Calculated effective electron mass, minimum direct gap and density for crystals of three elements

Below are the effective electron mass, minimum direct gap and density of 10 crystals of three elements. Each value comes from a PBEsol calculation carried out in VASP 6.6.1.

| crystal | structure | electron mass (mₑ) | minimum direct gap (eV) | density (g/cm³) |
|---|---|---|---|---|
| Na3YF6 | P2_1/c | 0.58 | 6.611 | 3.174 |
| SrSi6N8 | Imm2 | 1.59 | 3.504 | 3.463 |
| LaSb3O9 | C222_1 | 0.50 | 1.627 | 4.715 |
| AgSbF4 | Cmmm | 0.80 | 1.599 | 4.918 |
| Sr2PBr | R-3m | 0.43 | 1.500 | 3.857 |
| CaBiO3 | P2_1/c | 0.60 | 1.212 | 6.890 |
| Mg2PCl | P-6m2 | 0.28 | 1.151 | 2.129 |
| Cd2PbTe3 | P3m1 | 0.18 | 1.107 | 5.964 |
| Ca4CCl4 | I4/mmm | 0.37 | 0.712 | 2.744 |
| ZnCd3Te4 | P3m1 | 0.07 | 0.657 | 5.808 |

Among these crystals, Mg2PCl has the lowest density, 2.129 g/cm³, and CaBiO3 the highest, 6.890 g/cm³. In this table, the minimum direct gap and the density show no clear relation to each other.